Calculated work function and density of states near the Fermi level for films with (100) faces

This page collects the work function and density of states near the Fermi level of 10 films with (100) faces, as calculated with LDA in GPAW 26.7.0 with local orbitals. For the structures, we used geometries relaxed with PBEsol.

```
crystal,crystal structure,film,work function (eV),DOS within 0.2 eV of the Fermi level (states/eV per atom)
NbS2(100),rutile,15.0 Å,5.7,0.607
Ta2AsP(100),Imm2,10.1 Å,4.9,0.462
TiVSi2(100),–,"7 Å, V at the surface",4.3,0.920
TiSi(100),–,"7 Å, Ti at the surface",4.1,0.685
Ca3Y2Si5(100),–,"11 Å, Y at the surface",3.9,0.727
HfTiSi2(100),–,"7 Å, Hf at the surface",3.9,0.507
CaSi(100),–,"11 Å, Ca at the surface",3.6,0.539
LiMnAs(100),P4/nmm,7.6 Å,3.6,0.617
Sr2Ca3Si5(100),–,"11 Å, Sr at the surface",3.3,0.521
Ba2Ca3Si5(100),–,"11 Å, Ba at the surface",2.9,0.715
```

In this set, Ta2AsP(100) has the lowest density of states near the Fermi level, at 0.462 states/eV per atom, and TiVSi2(100) the highest density of states near the Fermi level, at 0.920 states/eV per atom. The table shows no clear relationship between the work function and the density of states near the Fermi level.